Calculations with revPBE in FLEUR provide the band gaps of the 10 crystals of space group R3m shown in the table below. These calculations start from structures that had already been relaxed with PBEsol. It should be kept in mind that the mean atomic mass is determined by the formula, not by the calculations.

| crystal | mean atomic mass (u) | band gap (eV) |
|---|---|---|
| GeTe | 100.11 | 0.4 |
| SrAg4SbP | 95.98 | 0.0 |
| ZrHfC | 93.91 | 0.0 |
| Cd2SnPb2S5 | 91.82 | 0.7 |
| Al2BiAs | 84.47 | 0.0 |
| GeSe | 75.80 | 0.3 |
| VAlGe2 | 55.80 | 0.0 |
| GeS | 52.34 | 0.3 |
| GaInCdO4 | 51.56 | 0.9 |
| YSc2Al2N5 | 30.28 | 0.2 |

No clear relation between the mean atomic mass and the band gap is evident in this table. For GeS and GaInCdO4 the mean atomic mass is practically the same (52.34 u and 51.56 u), whereas the band gap is not (0.3 eV and 0.9 eV). Separating out the 3 crystals that contain aluminium gives a mean band gap of 0.1 eV for this group and 0.4 eV for the others.